Computed minimum direct gaps of crystals of space group R3

Calculated with PBE in GPAW with local orbitals, the minimum direct gaps of 10 crystals of space group R3 are collected in the table below. Before these calculations, all structures were relaxed with PBEsol. Mean atomic masses in the table follow from the formulas and are not results of the calculations.

```
crystal    minimum direct gap (eV)  mean atomic mass (u)
Al3GaO6                        4.8                  24.7
Al3InO6                        3.8                  29.2
NaLiNb2O6                      3.0                  31.2
Li2TaNbO6                      4.0                  38.4
Li2NbBiO6                      1.7                  41.2
Zn2GeSnO6                      1.4                  41.8
AlGaIn2O6                      2.2                  42.2
Zn2GePbO6                      0.3                  50.7
AlGaIn2S6                      1.1                  51.9
NaLiBi2O6                      0.7                  54.4
```

In most cases, the crystals whose mean atomic mass is higher have a smaller minimum direct gap. Compared with Al3InO6, Li2TaNbO6 has the higher mean atomic mass (38.4 u against 29.2 u), yet its minimum direct gap, at 4.0 eV against 3.8 eV, is larger.